Table of mean nearest-neighbour distance and band gap for sheets that contain lead

For 14 sheets that contain lead, the mean nearest-neighbour distance and band gap were calculated with PBE in GPAW 26.7.0 and collected in the table below.

\begin{tabular}{lrr}
\hline
crystal & mean nearest-neighbour distance (Å) & band gap (eV) \\
\hline
Pb4TeSe3 & 2.86 & 1.056 \\
TaPbPCl & 2.56 & 0.000 \\
GePbS2 & 2.52 & 1.409 \\
Pb8Se5S3 & 2.74 & 1.947 \\
BaSn2PbF8 & 2.24 & 4.352 \\
CuPbO2 & 2.06 & 0.000 \\
SnPbTeSe & 2.86 & 0.692 \\
GeSn4Pb3Se8 & 2.73 & 1.046 \\
Zn2GePbO4 & 2.06 & 1.772 \\
Si2Pb2TeSe3S4 & 2.39 & 0.526 \\
HfPbTe2Se2 & 2.77 & 0.000 \\
PbTeS & 2.91 & 0.000 \\
PbSbPCl & 2.72 & 0.000 \\
Pb4Te3Se & 2.96 & 1.146 \\
\hline
\end{tabular}

In these data, the band gap did not follow the mean nearest-neighbour distance in any recognisable way. Pb8Se5S3 and HfPbTe2Se2 had nearly the same mean nearest-neighbour distance, 2.74 Å and 2.77 Å, but clearly different values of band gap, 1.947 eV and 0.000 eV. Averaged over the 3 crystals that contain tin, the band gap was 2.030 eV, and over the rest 0.714 eV.